Computed Debye temperature, linear thermal expansion coefficient at 300 K, bulk modulus and lattice parameter c of crystals of space group C2

Listed here are 9 crystals of space group C2 with their Debye temperature, linear thermal expansion coefficient at 300 K, bulk modulus and lattice parameter c. These are calculated values, obtained with PET-OMAD-S in UPET, not measurements.

| crystal | elastic Debye temperature (K) | linear thermal expansion at 300 K (×10⁻⁶/K) | bulk modulus (GPa) | c (Å) |
|---|---|---|---|---|
| YScSi2O7 | 583 | 1 | 145 | 4.687 |
| ScInSi2O7 | 577 | 2 | 160 | 4.706 |
| TaNb3P4 | 469 | 7 | 183 | 4.695 |
| Ta3NbP4 | 427 | 6 | 196 | 4.687 |
| LaYNb2O8 | 422 | 12 | 131 | 5.128 |
| Ta4AsP3 | 395 | 6 | 197 | 4.724 |
| Ta4As3P | 362 | 6 | 186 | 4.810 |
| TeSe5 | 226 | 24 | 29 | 7.114 |
| TeSe | 215 | 14 | 29 | 7.338 |

Of the crystals listed, TeSe5 has the largest linear thermal expansion coefficient at 300 K, at 24 ×10⁻⁶/K, and YScSi2O7 has the smallest linear thermal expansion coefficient at 300 K, at 1 ×10⁻⁶/K. The linear thermal expansion coefficient at 300 K and the lattice parameter c tend to go together here. Where the linear thermal expansion coefficient at 300 K is larger, the lattice parameter c is mostly larger as well. One exception is TaNb3P4. Its linear thermal expansion coefficient at 300 K is larger than that of Ta4AsP3 (7 ×10⁻⁶/K against 6 ×10⁻⁶/K), yet its lattice parameter c is smaller (4.695 Å against 4.724 Å). Another case that does not follow the tendency involves Ta3NbP4 and ScInSi2O7. With 6 ×10⁻⁶/K, the linear thermal expansion coefficient at 300 K of Ta3NbP4 is larger than the 2 ×10⁻⁶/K of ScInSi2O7, while the lattice parameter c of Ta3NbP4 is smaller, 4.687 Å against 4.706 Å.